Computed maximum atomic spin moment and maximum gap near the Fermi level for point defects in crystals that contain calcium

We consider 9 point defects in crystals that contain calcium. Their maximum atomic spin moment and maximum gap near the Fermi level were calculated at the PBEsol level with CP2K 2026.2 and are listed in the table. Relaxation of the crystal structures had been carried out earlier, with r2SCAN.

| crystal | crystal structure | defect | max. spin moment of an atom (μB) | max. gap near the Fermi level (eV) |
|---|---|---|---|---|
| CaCO3 | R-3c | Ca vacancy, cell of 39 atoms | 0.175 | 5.02 |
| CaWO4 | I4_1/a | 25% Bi | 0.504 | 3.51 |
| CaF2 | fluorite | Pd-doped, cell of 24 atoms | 1.516 | 3.33 |
| CaSeO4 | I4_1/a | Ca vacancy, cell of 23 atoms | 0.320 | 3.24 |
| CaSnO3 | R-3 | Ga-doped, cell of 40 atoms | 0.129 | 3.06 |
| CaV2O6 | C2/m | Sn-doped, cell of 27 atoms | 0.894 | 2.23 |
| SrCaOsH6 | F-43m | Re-doped, cell of 36 atoms | 1.032 | 1.88 |
| Ca3LiMgB3N6 | R-3m | C-doped, cell of 28 atoms | 0.606 | 1.36 |
| CaGe2O5 | Pbam | B-doped, cell of 32 atoms | 0.481 | 1.20 |

The largest maximum atomic spin moment in the table belongs to Pd-doped CaF2 (1.516 μB), and the smallest to Ga-doped CaSnO3 (0.129 μB). The data give no clear sign that the maximum atomic spin moment depends on the maximum gap near the Fermi level. Taking only the 6 crystals that contain oxygen, the mean maximum atomic spin moment comes to 0.417 μB. Over all other entries it is 1.051 μB.